We collect here the distance to the site's neighbours and maximum atomic spin moment of 10 point defects in crystals that contain oxygen. Each value was computed with PBE using GPAW.

```
crystal	crystal structure	defect	mean distance to neighbours (Å)	max. spin moment of an atom (μB)
SnO2	–	14.3% In, sheet	2.18	0.1
MgZnO2	P-4m2	Cu-doped, cell of 32 atoms	2.02	0.6
Zr3HfO8	Pmm2	12.5% F	2.14	0.2
GeO2	P3_221	16.7% In	2.06	0.1
Mn2CrO6	–	V-doped, sheet, cell of 36 atoms	1.91	2.8
Sc3PO7	R3m	14.3% F	1.73	0.2
BPO4	I-4	Cd-doped, cell of 30 atoms	2.12	0.1
SiO2	C2	H-doped, cell of 24 atoms	1.72	0.2
ZnO	I4/mmm	25% Fe, −0.8% biaxial strain in the (001) plane	2.18	3.5
SiGeO4	Cmmm	Fe-doped, cell of 24 atoms	1.89	1.6
```

No systematic trend links the distance to the site's neighbours to the maximum atomic spin moment in this set.